**Films with (111) faces, calculated surface energy and mean nearest-neighbour distance**

For 8 films with (111) faces, the surface energy and mean nearest-neighbour distance were calculated with MACE-MPA-0 in MACE and are given in the table.

\begin{tabular}{lrrrr}
\hline
crystal & crystal structure & film & surface energy (J/m²) & mean nearest-neighbour distance (Å) \\
\hline
K(111) & bcc & 10.6 Å & 0.081 & 4.5790 \\
MnPt3(111) & Cu3Au type & 8.9 Å & 1.675 & 2.7457 \\
Al3Ir(111) & Cu3Au type & 6.7 Å & 0.882 & 2.6809 \\
Fe(111) & fcc & 15.7 Å & 2.408 & 2.4415 \\
Fe3Ge(111) & Cu3Au type & 4.2 Å & 1.508 & 2.4870 \\
Co(111) & fcc & 16.0 Å & 2.258 & 2.4581 \\
Mn(111) & fcc & 14.2 Å & 2.199 & 2.4972 \\
Ni(111) & fcc & 4.1 Å & 1.877 & 2.4488 \\
\hline
\end{tabular}

As a rule, a higher surface energy goes with a smaller mean nearest-neighbour distance, though not in every case. MnPt3(111) and Al3Ir(111) do not fit. The surface energy is higher for MnPt3(111) (1.675 J/m² against 0.882 J/m²), while the mean nearest-neighbour distance of MnPt3(111) is larger (2.7457 Å against 2.6809 Å). The highest surface energy in the table belongs to Fe(111) (2.408 J/m²), the lowest to K(111) (0.081 J/m²).